# Calculated change in volume per atom and distance to the site's neighbours for a set of point defects in crystals that contain germanium

Listed below are 14 point defects in crystals that contain germanium together with their change in volume per atom and distance to the site's neighbours. These quantities were computed with LDA, and the calculations were run in GPAW 26.7.0.

| crystal | crystal structure | defect | change in volume (%) | mean distance to neighbours (Å) |
|---|---|---|---|---|
| Si7Ge3 | R3m | B-doped, cell of 30 atoms | −2.814 | 2.10 |
| TiGeO4 | Cmmm | 25% N | 3.861 | 1.96 |
| Si3Ge3N8 | Pm | Al-doped, cell of 28 atoms | 1.663 | 1.82 |
| TiGe2 | Fddd | 25% Hf | 3.041 | 2.80 |
| Ge3Sn | Pmn2_1 | 16.7% B | −12.499 | 2.11 |
| MoSiGe | Pmn2_1 | 25% W | 0.148 | 2.61 |
| GeO2 | P3_221 | 11.1% Al | 0.541 | 1.75 |
| Si2Ge | P3m1 | Ga-doped, cell of 36 atoms | −0.011 | 2.39 |
| Ti4GeC3 | P-43m | Sb-doped, cell of 32 atoms | 1.571 | 2.53 |
| Ge7Sn | Pmm2 | As-doped, cell of 32 atoms | −0.750 | 2.51 |
| Cu2GePbS4 | I-4 | 25% Pt, −1.2% biaxial strain in the (001) plane | −2.349 | 2.43 |
| SiGe3 | P3m1 | 12.5% Bi, −0.75% biaxial strain in the (0001) plane | 1.345 | 2.65 |
| Si5Ge3 | Cm | Mg-doped, cell of 32 atoms | 1.420 | 2.54 |
| Si3Ge2C | I-4m2 | 10% Sb | 1.596 | 2.49 |

The values of the change in volume per atom span the interval between −12.499 %, found for Ge3Sn with 16.7% B, and 3.861 %, found for TiGeO4 with 25% N. No evident connection between the distance to the site's neighbours and the change in volume per atom can be discerned in these data. Taken as a group, the 3 crystals that contain titanium reach a mean change in volume per atom of 2.824 %. The mean for the rest of the table is −1.065 %.